**Computed basal-plane Drude plasma energy, density of states near the Fermi level, mean nearest-neighbour distance and c-axis product of resistivity and mean free path across crystals that contain tin**

The values below are basal-plane Drude plasma energy, density of states near the Fermi level, mean nearest-neighbour distance and c-axis product of resistivity and mean free path of 10 crystals that contain tin, computed with r2SCAN as implemented in the unnamed plane-wave code.

<table>
<tr><th>crystal</th><th>basal-plane Drude plasma energy (eV)</th><th>DOS within 0.2 eV of the Fermi level (states/eV per atom)</th><th>mean nearest-neighbour distance (Å)</th><th>c-axis product of resistivity and mean free path (×10⁻¹⁶ Ω m²)</th></tr>
<tr><td>Si3Sn (I4/mmm)</td><td>14.7</td><td>0.48</td><td>2.862</td><td>5.13</td></tr>
<tr><td>InCuSn2 (P4/mmm)</td><td>9.4</td><td>0.41</td><td>3.143</td><td>8.89</td></tr>
<tr><td>Sn2O (CdI2 type)</td><td>8.9</td><td>0.37</td><td>2.482</td><td>22.12</td></tr>
<tr><td>SnP (I4mm)</td><td>8.8</td><td>0.24</td><td>2.609</td><td>69.11</td></tr>
<tr><td>InAuSn2 (P4/mmm)</td><td>8.8</td><td>0.38</td><td>3.202</td><td>9.05</td></tr>
<tr><td>PtSn (NiAs type)</td><td>8.1</td><td>0.34</td><td>2.744</td><td>16.21</td></tr>
<tr><td>CuAuSn (R-3m)</td><td>7.6</td><td>0.34</td><td>2.603</td><td>12.36</td></tr>
<tr><td>In2Ni2SnSb (P-4m2)</td><td>5.2</td><td>0.41</td><td>2.674</td><td>19.06</td></tr>
<tr><td>V2Sn (I4/mmm)</td><td>3.9</td><td>0.64</td><td>2.639</td><td>12.83</td></tr>
<tr><td>LuAuSn (P6_3mc)</td><td>2.1</td><td>0.12</td><td>2.832</td><td>162.01</td></tr>
</table>

The density of states near the Fermi level ranges from 0.12 states/eV per atom for LuAuSn to 0.64 states/eV per atom for V2Sn. Crystals with a larger c-axis product of resistivity and mean free path mostly have a lower density of states near the Fermi level, though not without exception.

The tendency does not hold for In2Ni2SnSb and CuAuSn. With 19.06 ×10⁻¹⁶ Ω m² against 12.36 ×10⁻¹⁶ Ω m², In2Ni2SnSb leads in c-axis product of resistivity and mean free path, while its density of states near the Fermi level of 0.41 states/eV per atom is higher than the 0.34 states/eV per atom of CuAuSn. A mean density of states near the Fermi level of 0.28 states/eV per atom holds for the 3 crystals that contain gold, and a mean of 0.41 states/eV per atom for all others.